For 11 point defects in crystals that contain aluminium, the outward shift of the neighbours, maximum shift of a host atom, maximum gap near the Fermi level and defect formation energy were calculated with PBEsol in the unnamed code, and the results are collected below.

```
crystal       crystal structure                                                                                defect  mean outward shift of neighbours (Å)  max. shift of a host atom (Å)  max. gap near the Fermi level (eV)  defect formation energy (eV)
Al5SbAs3P                   R3m                                     Sb-on-Al antisite (site 5 of 5), cell of 70 atoms                                   0.3                            0.3                                 0.3                           2.4
AlGa2SbP2                  Imm2  Ga vacancy (next to 4 P), −2.25% biaxial strain in the (001) plane, cell of 29 atoms                                  -0.2                            0.2                                 0.7                           3.1
Al5GaAs6                   Pmm2                                            Al vacancy (site 2 of 3), cell of 23 atoms                                  -0.2                            0.4                                 0.8                           3.8
Al2GaInN4                 P-42m                                                          In vacancy, cell of 63 atoms                                   0.0                            0.0                                 1.1                           6.0
AlIn2Cu3O6                 C2/m                             O vacancy (next to 2 Al, 1 Cu and 1 In), cell of 35 atoms                                  -0.1                            0.7                                 1.2                           4.1
Sc2AlIn2N5                  R3m                                     Al-on-Sc antisite (site 2 of 2), cell of 40 atoms                                  -0.1                            0.1                                 1.5                           2.0
ScAl3O6                      R3                                             O vacancy (site 1 of 2), cell of 39 atoms                                   0.0                            0.1                                 2.6                           6.8
Mg2AlInP2O10               P2_1                                            O vacancy (site 7 of 10), cell of 31 atoms                                   0.1                            0.6                                 2.7                           3.9
GaAlN2                       Cm                                     Ga-on-Al antisite (site 2 of 3), cell of 36 atoms                                   0.0                            0.1                                 2.8                           1.8
TaAlO4                     P2/c                                                   Ta-on-Al antisite, cell of 24 atoms                                   0.1                            0.2                                 3.2                           3.2
RbKAlAgF6                 F-43m                                                           K vacancy, cell of 39 atoms                                   0.1                            0.1                                 3.5                           4.6
```

Sorting the crystals by maximum gap near the Fermi level leaves their defect formation energy without any recognisable pattern. Among these crystals, the Ga-on-Al antisite in GaAlN2 has the lowest defect formation energy, 1.8 eV, and the O vacancy in ScAl3O6 the highest, 6.8 eV. The defects are neutral, and their energies refer to atoms exchanged with the pure elements.